The table lists 11 crystals of two elements together with their densities of states near the Fermi level, as calculated with LDA in FLEUR. The crystal structures were relaxed beforehand with PBE. The mean atomic mass is given by the formula of each crystal and is not an output of the calculations.

| crystal | structure | mean atomic mass (u) | DOS within 0.2 eV of the Fermi level (states/eV per atom) |
|---|---|---|---|
| CoO | rock salt | 37.47 | 2.105 |
| Pd3Pt5 | I4/mmm | 161.83 | 1.908 |
| NiRu | P3m1 | 79.88 | 1.343 |
| PtRu2 | C2/c | 132.41 | 1.052 |
| Ta2W3 | Fmmm | 182.68 | 0.581 |
| ZnIn2 | I4/mcm | 98.34 | 0.396 |
| NaHg2 | P6/mmm | 141.39 | 0.335 |
| Ag3Sb | Cu3Au type | 111.34 | 0.296 |
| Sn3Sb5 | P4mm | 120.62 | 0.289 |
| LiZn3 | P6_3/mmc | 50.77 | 0.267 |
| GeSn | zinc blende | 95.67 | 0.079 |

We see no clear relation between the mean atomic mass and the density of states near the Fermi level in this table. Of the crystals in the table, CoO has the highest density of states near the Fermi level, at 2.105 states/eV per atom, and GeSn the lowest, at 0.079 states/eV per atom.